### Formation energy and band gap for a set of crystals that contain silver

The table lists the formation energy and band gap of 9 crystals that contain silver, calculated with HSE06 in VASP. The formula alone fixes the mean atomic mass, so it is not a result of the calculations.

| crystal | formation energy (eV/atom) | mean atomic mass (u) | band gap (eV) |
|---|---|---|---|
| AlGaAg2O4 (R-3m) | −1.6820 | 47 | 2.427 |
| InAg2BS4 (I-4) | −0.4303 | 59 | 2.202 |
| AlGaAg2S4 (P3m1) | −0.6358 | 55 | 1.963 |
| GaInAg2O4 (P2/m) | −1.1886 | 58 | 1.702 |
| SrAgBiSe3 (P2_1/m) | −0.9431 | 107 | 1.535 |
| MgInAgSe3 (Cm) | −0.8281 | 81 | 1.208 |
| ZnAg2GeSe2S2 (Fmm2) | −0.4290 | 72 | 1.098 |
| Ag2HgGeSe2S2 (Fmm2) | −0.2934 | 89 | 0.852 |
| AgAsSeS (R3m) | −0.0406 | 73 | 0.654 |

As a tendency, the band gap is smaller where the formation energy is higher. An exception: InAg2BS4 has a higher formation energy than SrAgBiSe3 (−0.4303 eV/atom against −0.9431 eV/atom), and still its band gap of 2.202 eV is larger than that of SrAgBiSe3, 1.535 eV. Averaged over the 5 crystals that contain selenium, the band gap is 1.069 eV, against 2.074 eV for the others. These results say nothing about whether each crystal can be made. Some exist only on paper.